### Summary of mean nearest-neighbour distance, maximum zone-centre phonon frequency without LO shift and longitudinal speed of sound for crystals of space group R-3

Calculated values of mean nearest-neighbour distance, maximum zone-centre phonon frequency without LO shift and longitudinal speed of sound are given below for 11 crystals of space group R-3. All calculations used SevenNet-l3i5 and were run in SevenNet 0.13.0.

| crystal | mean nearest-neighbour distance (Å) | max. phonon at Γ, no LO shift (cm⁻¹) | longitudinal speed of sound (km/s) |
|---|---|---|---|
| In2CdSiO6 | 1.935 | 695 | 5.9 |
| Mg6WTeO12 | 1.973 | 805 | 6.5 |
| Lu2ScAlO6 | 1.999 | 670 | 5.7 |
| La2LuAlO6 | 2.059 | 681 | 5.7 |
| Na2TaNbO6 | 2.086 | 888 | 6.0 |
| TaNbAg2O6 | 2.099 | 867 | 5.7 |
| Ca2LaRuO6 | 2.105 | 659 | 6.2 |
| SnPbBi2O6 | 2.202 | 542 | 3.5 |
| La2ZrPbO6 | 2.224 | 611 | 4.6 |
| Ba6Na2BiSbO12 | 2.297 | 557 | 4.6 |
| Li2TaNbSe6 | 2.603 | 295 | 3.7 |

Of the crystals listed, Mg6WTeO12 has the highest longitudinal speed of sound (6.5 km/s) and SnPbBi2O6 the lowest (3.5 km/s). A higher longitudinal speed of sound tends to go with a higher maximum zone-centre phonon frequency without LO shift, although not in every case.

This does not hold for every pair. Ca2LaRuO6 has the higher longitudinal speed of sound (6.2 km/s against 5.7 km/s for TaNbAg2O6), yet its maximum zone-centre phonon frequency without LO shift is lower: 659 cm⁻¹ against 867 cm⁻¹. Mg6WTeO12 and Na2TaNbO6 are a further exception: Mg6WTeO12 has the higher longitudinal speed of sound (6.5 km/s against 6.0 km/s), yet its maximum zone-centre phonon frequency without LO shift, at 805 cm⁻¹, is lower than that of Na2TaNbO6 at 888 cm⁻¹.